# The density of states near the Fermi level, maximum atomic spin moment and surface energy of films with (11-20) faces

Here are 6 films with (11-20) faces, each with its density of states near the Fermi level, maximum atomic spin moment and surface energy as calculated by LDA. The calculations were run in the unnamed code.

| crystal | crystal structure | film | DOS within 0.2 eV of the Fermi level (states/eV per atom) | max. spin moment of an atom (μB) | surface energy (J/m²) |
|---|---|---|---|---|---|
| Fe3CoNiPt(11-20) | P3m1 | 6.0 Å | 1.012 | 2.710 | 2.611 |
| CoPt(11-20) | R-3m | 9.3 Å | 1.259 | 1.968 | 2.585 |
| TiAlO3(11-20) | R3c | 4.9 Å | 0.344 | 0.733 | 1.666 |
| CaMn2AsP(11-20) | P3m1 | 3.7 Å | 0.682 | 2.607 | 1.429 |
| NaFeO2(11-20) | R-3m | 8.6 Å | 0.585 | 2.280 | 1.364 |
| CdNiO2(11-20) | P3m1 | 6.5 Å | 0.489 | 1.344 | 0.681 |

No crystal here exceeds CoPt(11-20) in density of states near the Fermi level, which reaches 1.259 states/eV per atom, and none falls below TiAlO3(11-20), at 0.344 states/eV per atom. The density of states near the Fermi level and the maximum atomic spin moment are broadly linked, in that crystals with a higher density of states near the Fermi level mostly show a larger maximum atomic spin moment.

One exception is CoPt(11-20). Its density of states near the Fermi level of 1.259 states/eV per atom is higher than the 0.682 states/eV per atom of CaMn2AsP(11-20), but its maximum atomic spin moment, at 1.968 μB, is smaller than that of CaMn2AsP(11-20), at 2.607 μB. On average, the density of states near the Fermi level is 0.473 states/eV per atom for the 3 crystals that contain oxygen and 0.984 states/eV per atom for the remaining ones.